# Calculated values of density of states near the Fermi level and mean nearest-neighbour distance, films with (11-20) faces

For 12 films with (11-20) faces, the density of states near the Fermi level and mean nearest-neighbour distance were calculated with PBE in CP2K 2026.2. The results are given below.

```
crystal            crystal structure                     film  DOS within 0.2 eV of the Fermi level (states/eV per atom)  mean nearest-neighbour distance (Å)
AlB2(11-20)                   P6/mmm                    6.0 Å                                                      0.235                               1.9066
NbVN2(11-20)                    P3m1                    7.8 Å                                                      0.574                               1.9177
TiCuO2(11-20)                   R-3m                    7.3 Å                                                      0.383                               1.9191
TaNbC2(11-20)                  P-6m2                    9.2 Å                                                      0.551                               2.0934
WN(11-20)                    WC type                    5.7 Å                                                      0.335                               2.1009
HfWC(11-20)                        –   8 Å, Hf at the surface                                                      0.693                               2.1106
Zr2Hf3W5C5(11-20)                  –   8 Å, Zr at the surface                                                      0.695                               2.1120
Si4GeC(11-20)                   P3m1                    5.5 Å                                                      0.327                               2.1134
Pb2PF(11-20)                    R-3m                    6.2 Å                                                      0.284                               2.6616
Li3Ag2(11-20)                      –   8 Å, Ag at the surface                                                      0.318                               2.6792
YGa2(11-20)                        –  13 Å, Ga at the surface                                                      0.620                               2.7116
Li(11-20)                          –   8 Å, Li at the surface                                                      0.523                               2.9934
```

Knowing the mean nearest-neighbour distance of a crystal here says little about its density of states near the Fermi level. A close match in mean nearest-neighbour distance (2.1106 Å for HfWC(11-20), 2.1134 Å for Si4GeC(11-20)) does not carry over to density of states near the Fermi level, which is 0.693 states/eV per atom for HfWC(11-20) and 0.327 states/eV per atom for Si4GeC(11-20). At 2.9934 Å, the mean nearest-neighbour distance of Li(11-20) is the largest in the set. The mean nearest-neighbour distance of AlB2(11-20), 1.9066 Å, is the smallest.